Calculated here with PBEsol in the unnamed code: Poisson's ratio, Young's modulus, density and longitudinal speed of sound of 13 crystals of three elements, one row per crystal.

```
crystal,structure,Poisson's ratio,Young's modulus (GPa),density (g/cm³),longitudinal speed of sound (km/s)
Y3NbO7,Pnma,0.265,194.48,5.5,6.62
TlAgSe2,I-42d,0.381,35.52,6.9,3.12
Ti2SiC,Pmc2_1,0.225,334.76,4.9,8.90
AlGa4Sb5,R3m,0.253,77.27,5.3,4.19
TiWGe,I4mm,0.277,264.61,11.1,5.50
Zr2CN,P4/mmm,0.208,437.74,7.1,8.41
Al5CoRu4,P4/mmm,0.275,287.61,7.7,6.86
V6AlSn,Pm-3,0.435,67.72,6.7,5.54
In2TeS4,I4/m,0.210,35.44,4.5,2.96
Lu2Mn2O7,Fd-3m,0.271,299.51,8.2,6.78
NbVC2,P4/mmm,0.221,529.48,7.0,9.32
WMoC,I4_1md,0.249,476.76,13.3,6.55
Ti7VC4,R3m,0.292,182.98,4.7,7.15
```

Looking down the Young's modulus column, the values run from 35.44 GPa for In2TeS4 to 529.48 GPa for NbVC2. There is a general tendency for a higher Young's modulus to come with a higher longitudinal speed of sound. Compared with Ti7VC4, WMoC has a higher Young's modulus, 476.76 GPa against 182.98 GPa, and nevertheless a lower longitudinal speed of sound, 6.55 km/s against 7.15 km/s.